Values of mean nearest-neighbour distance and refractive index in crystals of space group Cm that contain nitrogen

The table lists the mean nearest-neighbour distance and refractive index of 14 crystals of space group Cm that contain nitrogen, calculated with PBE in the unnamed plane-wave code.

```
crystal      mean nearest-neighbour distance (Å)  long-wavelength refractive index
Al3GaB2N6                                   1.72                             2.233
ScAl2GaB2N6                                 1.73                             2.385
Sc3GaB2N6                                   1.78                             2.661
GaAlN2                                      1.92                             2.278
AlGa2N3                                     1.93                             2.332
Ga3AlN4                                     1.94                             2.359
AlGa5N6                                     1.95                             2.389
InAlN2                                      1.97                             2.482
YAlGaN3                                     1.98                             2.422
Sc3AlGa2N6                                  1.99                             2.519
ScGa2N3                                     1.99                             2.533
YGa3N4                                      2.00                             2.607
YAlInN3                                     2.03                             2.492
YScGa2N4                                    2.12                             3.118
```

YScGa2N4 shows the largest mean nearest-neighbour distance in the table (2.12 Å), while Al3GaB2N6 shows the smallest mean nearest-neighbour distance (1.72 Å). On the whole, the refractive index increases with the mean nearest-neighbour distance, though the trend admits exceptions. One departure from the trend concerns YAlGaN3 and Sc3GaB2N6. The mean nearest-neighbour distance is 1.98 Å for YAlGaN3 and 1.78 Å for Sc3GaB2N6, while the refractive index is 2.422 and 2.661 respectively, so the refractive index of YAlGaN3 is lower.